**Crystals of space group Pmm2: mean nearest-neighbour distance and density of states near the Fermi level**

For 13 crystals of space group Pmm2 we calculated the mean nearest-neighbour distance and density of states near the Fermi level with PBEsol, running the unnamed code, and the results are summarised below.

```
crystal       mean nearest-neighbour distance (Å)  DOS within 0.2 eV of the Fermi level (states/eV per atom)
InCuSn2O6                                   2.003                                                      0.233
K2NbBiO6                                    2.147                                                      0.247
TaW2MoC4                                    2.179                                                      0.357
NbWCN                                       2.180                                                      0.116
TaMoCN                                      2.195                                                      0.111
GaSbAsN                                     2.214                                                      0.243
WMoSiN                                      2.255                                                      0.420
AlCu6Si                                     2.520                                                      0.264
In2Co3Ag3Bi2                                2.549                                                      0.526
Hf2TiVSi4                                   2.621                                                      0.623
CaTiAsI                                     2.646                                                      0.501
CaHfAsBr                                    2.698                                                      0.632
In3Ag3SnSb                                  2.895                                                      0.371
```

In most cases a crystal with a larger mean nearest-neighbour distance also has a higher density of states near the Fermi level. Not every pair fits. TaMoCN has a mean nearest-neighbour distance of 2.195 Å and K2NbBiO6 one of 2.147 Å, yet the density of states near the Fermi level of TaMoCN (0.111 states/eV per atom) is lower than that of K2NbBiO6 (0.247 states/eV per atom).